# Computed band gap, lattice parameter a and density for crystals of space group P-3m1 that contain oxygen

So we have 6 crystals of space group P-3m1 that contain oxygen. For each, the table shows the band gap, lattice parameter a and density, calculated with LDA+U. The code was VASP.

```
crystal  band gap (eV)   a (Å)  density (g/cm³)
Y2O3               4.1  3.6130              5.8
Gd2O3              3.7  3.6903              8.8
La2O3              3.7  3.8848              7.0
Sc2O3              3.4  3.3368              4.3
In2O3              0.8  3.4081              7.7
LiTiO2             0.0  2.8541              4.0
```

Put the band gap next to the lattice parameter a. Mostly, when one goes up, so does the other. Here's an exception. The band gap of Y2O3, 4.1 eV, is larger than the 3.7 eV of La2O3. Even so, the lattice parameter a of Y2O3 is smaller: 3.6130 Å, where La2O3 has 3.8848 Å. Which crystal has the largest lattice parameter a? That's La2O3, at 3.8848 Å. The smallest belongs to LiTiO2, at 2.8541 Å.